Computed density of states near the Fermi level, work function and surface energy across films with (010) faces

Here are 9 films with (010) faces with their density of states near the Fermi level, work function and surface energy. Every value was computed with LDA, and the runs were done in SIESTA 5.4.2.

\begin{tabular}{lrrrrr}
\hline
crystal & crystal structure & film & DOS within 0.2 eV of the Fermi level (states/eV per atom) & work function (eV) & surface energy (J/m²) \\
\hline
VNi2(010) & Immm & 3.5 Å & 2.11 & 4.6 & 3.71 \\
FeCoNi(010) & Imm2 & 5.2 Å & 1.31 & 4.7 & 3.43 \\
TaV2W3(010) & Cmmm & 4.4 Å & 1.21 & 4.6 & 3.44 \\
FeNiPd(010) & Imm2 & 7.0 Å & 1.14 & 4.6 & 2.92 \\
Nb2AsP(010) & Imm2 & 6.8 Å & 0.64 & 4.6 & 2.85 \\
TiAl2(010) & Cmmm & 6.0 Å & 0.42 & 4.2 & 1.95 \\
KYAl8(010) & C2/m & 6.4 Å & 0.37 & 3.7 & 1.02 \\
Cu2AgSn(010) & P2\_1/m & 8.7 Å & 0.30 & 4.7 & 1.26 \\
PdS2(010) & Pbca & 11.2 Å & 0.29 & 5.2 & 0.86 \\
\hline
\end{tabular}

Crystals with a higher density of states near the Fermi level mostly have a higher surface energy as well, though the trend is not strict. Not every crystal fits, though. FeCoNi(010) has a density of states near the Fermi level of 1.31 states/eV per atom against 1.21 states/eV per atom for TaV2W3(010), but its surface energy, at 3.43 J/m², is lower than the 3.44 J/m² of TaV2W3(010). For the 3 entries that contain nickel, the mean density of states near the Fermi level comes to 1.52 states/eV per atom, while the remaining crystals average 0.54 states/eV per atom.